# Computed Young's modulus and heat capacity at 300 K of crystals that contain strontium

Calculated values of the Young's modulus and heat capacity at 300 K are reported for 11 crystals that contain strontium. All calculations were performed with Quantum ESPRESSO at the LDA level.

| crystal | structure | Young's modulus (GPa) | isobaric heat capacity at 300 K (J/(K·mol of atoms)) |
|---|---|---|---|
| SrTe | rock salt | 59.4 | 24.9 |
| SrPb3S4 | Pm-3m | 85.5 | 24.7 |
| SrSe | rock salt | 78.1 | 24.6 |
| SrCl2 | fluorite | 44.7 | 24.6 |
| Sr4TeS3 | Pm-3m | 80.1 | 24.4 |
| SrS | rock salt | 91.9 | 23.9 |
| SrCaS2 | P4/mmm | 99.5 | 23.7 |
| BaSr3O4 | Pm-3m | 139.9 | 23.1 |
| SrF2 | fluorite | 99.0 | 22.9 |
| SrO | rock salt | 160.1 | 22.6 |
| SrCaO2 | P4/mmm | 180.0 | 22.3 |

A broad inverse correlation between heat capacity at 300 K and Young's modulus is observed, with a higher heat capacity at 300 K mostly going together with a lower Young's modulus. One counterexample is found in SrPb3S4, whose heat capacity at 300 K is higher than that of SrSe (24.7 J/(K·mol of atoms) against 24.6 J/(K·mol of atoms)) while its Young's modulus is higher (85.5 GPa against 78.1 GPa).